**Results for films with (11-20) faces: mean nearest-neighbour distance and surface energy**

Calculations with PET-OMAD-S in UPET were carried out for 20 films with (11-20) faces. The table gives the resulting mean nearest-neighbour distance and surface energy.

```
crystal,crystal structure,film,mean nearest-neighbour distance (Å),surface energy (J/m²)
HfTaC2(11-20),R-3m,9.7 Å,2.16,3.71
TiTa2NbC4(11-20),R3m,7.9 Å,2.11,3.59
WMo2(11-20),P-3m1,6.7 Å,2.66,3.23
IrRu(11-20),R-3m,6.8 Å,2.57,3.20
CuIr(11-20),R-3m,4.0 Å,2.51,2.71
PtIr(11-20),R-3m,5.5 Å,2.56,2.67
MoP(11-20),WC type,8.1 Å,2.40,2.56
HfTi2(11-20),P-6m2,9.3 Å,2.73,1.78
Zr(11-20),hcp,8.1 Å,3.03,1.78
AuPd(11-20),R-3m,8.4 Å,2.73,1.61
LiNbO3(11-20),R3c,10.4 Å,1.88,1.11
SiGe4C3(11-20),P3m1,8.4 Å,1.94,1.01
Si3Ge4C(11-20),P3m1,3.8 Å,2.17,0.82
MgZn2SeS2(11-20),P3m1,5.9 Å,2.32,0.47
ZnCuSe2(11-20),R3m,5.8 Å,2.34,0.46
MgZnSe2(11-20),R3m,10.2 Å,2.44,0.42
GaInBiAs(11-20),R3m,13.2 Å,2.57,0.41
Mg2AsI(11-20),R3m,8.8 Å,2.59,0.27
Zn2TeSe(11-20),P3m1,4.2 Å,2.42,0.25
GaIn2Te2Se(11-20),P3m1,4.2 Å,2.73,0.24
```

No clear relation between the surface energy and the mean nearest-neighbour distance can be seen in this table. The largest mean nearest-neighbour distance in the table belongs to Zr(11-20) (3.03 Å), the smallest to LiNbO3(11-20) (1.88 Å).